Crystals of space group P4/mmm, calculated volume per atom, Young's modulus, Debye temperature and elastic constant C13

Below are volume per atom, Young's modulus, Debye temperature and elastic constant C13 of 14 crystals of space group P4/mmm, all computed with PET-OMAD-S in UPET 0.3.1.

| crystal | volume per atom (Å³) | Young's modulus (GPa) | elastic Debye temperature (K) | C13 (GPa) |
|---|---|---|---|---|
| LaAgPb5 | 29.0 | 19 | 88 | 42 |
| RbKH2 | 24.2 | 24 | 242 | 6 |
| Ca6SbPCl6 | 27.2 | 62 | 339 | 12 |
| TiTaMo2 | 15.8 | 92 | 230 | 146 |
| TiTaW2 | 16.1 | 120 | 222 | 179 |
| ZrTiTaAl5 | 16.6 | 165 | 441 | 67 |
| TiTa2Ru3 | 15.0 | 199 | 320 | 219 |
| Ti2TaRu3 | 14.6 | 236 | 389 | 173 |
| HfGeN2 | 11.5 | 254 | 458 | 125 |
| TaMoN2 | 10.2 | 257 | 426 | 176 |
| Ti2Ru3Mo | 14.2 | 266 | 445 | 185 |
| ZrHfN2 | 11.6 | 367 | 540 | 102 |
| WMoSi4 | 13.3 | 389 | 621 | 97 |
| ZrTaC2 | 11.7 | 403 | 571 | 98 |

- Debye temperature ranges from 88 K for LaAgPb5 to 621 K for WMoSi4.
- The Young's modulus is mostly higher where the Debye temperature is higher.
- Against this tendency, the Debye temperature of RbKH2 exceeds that of TiTaW2 (242 K against 222 K), while its Young's modulus is lower: 24 GPa against 120 GPa.
- ZrTiTaAl5 likewise runs against the trend. Its Debye temperature of 441 K is higher than the 389 K of Ti2TaRu3, while its Young's modulus of 165 GPa is lower than the 236 GPa of Ti2TaRu3.
- Mean Debye temperature: 517 K for the 3 crystals that contain zirconium, 344 K for the rest.